This table summarizes calculated values of formation energy and density for 14 crystals of three elements. Each value comes from LDA, as implemented in VASP 6.6.1.

| crystal | formation energy (eV/atom) | density (g/cm³) |
|---|---|---|
| Al2PN (P-6m2) | -0.0693 | 2.59 |
| Al4CuAg (I422) | -0.0823 | 4.98 |
| FeNiS4 (P2/m) | -0.6616 | 4.99 |
| CoNi2Si6 (Cmmm) | -0.5532 | 5.08 |
| ZrGeO3 (cubic perovskite) | -2.3698 | 5.24 |
| GeSnSe2 (P4/mmm) | -0.3173 | 6.16 |
| NbAlN2 (P-3m1) | -1.4376 | 6.57 |
| TaAlO4 (I-4m2) | -3.2694 | 6.69 |
| InCdGe (half-Heusler) | 0.1500 | 7.00 |
| NaTaO3 (R3c) | -2.9965 | 7.24 |
| Si2Pb3C (I-4m2) | 0.9033 | 7.62 |
| InCu4Au (F-43m) | -0.0302 | 11.69 |
| Hf2CN (R-3m) | -1.6793 | 13.73 |
| Hf2CO (R-3m) | -2.0512 | 13.75 |

At one end of the range stands Hf2CO, with a density of 13.75 g/cm³, and at the other Al2PN, with 2.59 g/cm³. Knowing the formation energy of a crystal in this set says little about its density. Averaged over the 3 crystals that contain carbon, the density is 11.70 g/cm³, while the remaining crystals average 6.20 g/cm³. Because LDA usually gives slightly smaller volumes than measured, the densities obtained with it are slightly too high.